# Mean nearest-neighbour distance and formation energy of crystals of space group P6_3mc that contain nitrogen, calculated values

For 11 crystals of space group P6_3mc that contain nitrogen, the mean nearest-neighbour distance and formation energy given below were calculated at the MACE-MPA-0 level using MACE. The mean atomic mass is not a calculated result but follows directly from the chemical formula.

| crystal | mean atomic mass (u) | mean nearest-neighbour distance (Å) | formation energy (eV/atom) |
|---|---|---|---|
| RuWCN | 78 | 2.076 | 0.11 |
| GaIn3N4 | 59 | 2.048 | -0.10 |
| MoN | 55 | 2.168 | -0.38 |
| AlIn2N3 | 50 | 2.035 | -0.37 |
| CuSeCN | 42 | 1.522 | 0.17 |
| Ti2Cr2AlN3 | 34 | 2.100 | -0.94 |
| CrN | 33 | 2.012 | -0.50 |
| CuCSN | 30 | 1.476 | 0.09 |
| Ti2AlN3 | 27 | 1.938 | -1.39 |
| GaAl3N4 | 26 | 1.911 | -1.23 |
| AlB3N4 | 14 | 1.620 | -1.07 |

In terms of mean nearest-neighbour distance, MoN (2.168 Å) and CuCSN (1.476 Å) mark the two ends of the range. In general, the mean atomic mass is higher where the mean nearest-neighbour distance is larger, although the trend is not strict. Ti2AlN3 and CuSeCN run against this tendency. The mean nearest-neighbour distance of Ti2AlN3 is larger (1.938 Å against 1.522 Å), yet its mean atomic mass is lower (27 u against 42 u). A close agreement in mean nearest-neighbour distance between RuWCN (2.076 Å) and Ti2Cr2AlN3 (2.100 Å) is not reflected in their mean atomic mass, which is 78 u for RuWCN and 34 u for Ti2Cr2AlN3.